For 10 films with (11-20) faces, the table gives the ionisation energy, electron affinity and minimum direct gap as calculated in SIESTA 5.4.2 at the PBEsol+D3(BJ) level. All structures had been relaxed beforehand with r2SCAN.

| crystal | crystal structure | film | ionisation energy (eV) | electron affinity (eV) | minimum direct gap (eV) |
|---|---|---|---|---|---|
| In5Sb2AsP2(11-20) | R3m | 8.7 Å | 4.8 | 3.8 | 0.97 |
| Ge(11-20) | P6_3/mmc | 6.0 Å, H-capped | 4.9 | 2.7 | 2.48 |
| Al3GaP2N2(11-20) | P3m1 | 8.7 Å | 5.0 | 4.0 | 1.00 |
| InCdSbS(11-20) | R3m | 8.8 Å | 5.1 | 3.8 | 1.30 |
| AlIn2P2N(11-20) | P3m1 | 3.8 Å | 5.5 | 3.6 | 1.99 |
| Cd4HgS5(11-20) | R3m | 4.1 Å | 5.8 | 3.6 | 2.15 |
| KIO3(11-20) | R3m | 9.2 Å | 6.1 | 3.0 | 3.12 |
| GaInS3(11-20) | R3c | 12.7 Å | 6.4 | 5.0 | 1.42 |
| MgSiO3(11-20) | R3c | 7.3 Å | 6.6 | 3.0 | 3.59 |
| ZnSiO3(11-20) | R3m | 11.0 Å | 6.8 | 4.0 | 3.01 |

There is a tendency for the minimum direct gap to be larger when the ionisation energy is higher. GaInS3(11-20) and Ge(11-20) run counter to this tendency. The ionisation energy of GaInS3(11-20) (6.4 eV) exceeds that of Ge(11-20) (4.9 eV), whereas the minimum direct gap of GaInS3(11-20) (1.42 eV) is smaller than that of Ge(11-20) (2.48 eV).

MgSiO3(11-20) has the largest minimum direct gap in the table, 3.59 eV, and In5Sb2AsP2(11-20) has the smallest minimum direct gap, 0.97 eV. Averaged over the 3 crystals that contain oxygen, the minimum direct gap is 3.24 eV. For the rest it is 1.62 eV.